We calculated degree of spin polarisation near the Fermi level and net spin moment per atom for 12 crystals of space group I4/mmm. The method was vdW-DF-C09. The program was SIESTA. The results are listed below. The structures used here come from an earlier relaxation with PBEsol.

| crystal | degree of spin polarisation (%) | net moment per atom (μB) |
|---|---|---|
| Fe4Ni | 45 | 2.16 |
| Ni2Cu2Ir | 48 | 0.22 |
| Ni2Cu2Rh | 51 | 0.27 |
| Fe4Co | 25 | 2.28 |
| Ni3Cu4 | 40 | 0.11 |
| BaMn2P2 | 41 | 0.53 |
| MnGaNi2 | 4 | 1.00 |
| Co4Ni3 | 71 | 1.18 |
| Ni2Cu2Ru | 45 | 0.22 |
| MnFe4 | 44 | 1.85 |
| MnNi2Cu2 | 42 | 0.75 |
| Ni3Ag4 | 39 | 0.14 |

The degree of spin polarisation near the Fermi level ranges from 4 % for MnGaNi2 to 71 % for Co4Ni3. The degrees of spin polarisation near the Fermi level and the net spin moments per atom in this table are not clearly related.